**How films that contain rhodium compare in work function and density of states near the Fermi level**

For 12 films that contain rhodium, we calculate the work function and density of states near the Fermi level with r2SCAN+rVV10, running the calculations in VASP 6.6.1, and collect the results in the table below. The structures come from an earlier relaxation with r2SCAN.

```
crystal,crystal structure,film,work function (eV),DOS within 0.2 eV of the Fermi level (states/eV per atom)
RhPb2(101),I4/mcm,11.0 Å,4.10,0.59
BaRh2As2(101),I4/mmm,11.5 Å,4.12,0.47
RhPb(10-10),P6/mmm,16.4 Å,4.13,0.49
LiRh2As(110),Heusler,10.3 Å,4.13,0.42
LaRhGe3(100),I4mm,4.4 Å,4.29,0.64
NbRh(110),P4/mmm,10.0 Å,4.45,0.94
RhB(10-10),NiAs type,5.8 Å,4.48,0.20
RhW(100),Pmma,13.2 Å,4.90,0.71
Al2NiRh(110),P4/mmm,8.3 Å,4.90,0.44
Al2RhIr(110),P4/mmm,8.4 Å,5.09,0.41
RhRu(001),C2/m,16.5 Å,5.09,1.22
RhO2(110),rutile,12.7 Å,6.72,0.70
```

RhRu(001) has the highest density of states near the Fermi level in the table, 1.22 states/eV per atom, while RhB(10-10) has the lowest, 0.20 states/eV per atom. The work functions scatter without a clear trend when we order the crystals by density of states near the Fermi level. Compare RhW(100) and RhO2(110): almost equal in density of states near the Fermi level (0.71 states/eV per atom and 0.70 states/eV per atom), they part ways in work function (4.90 eV and 6.72 eV).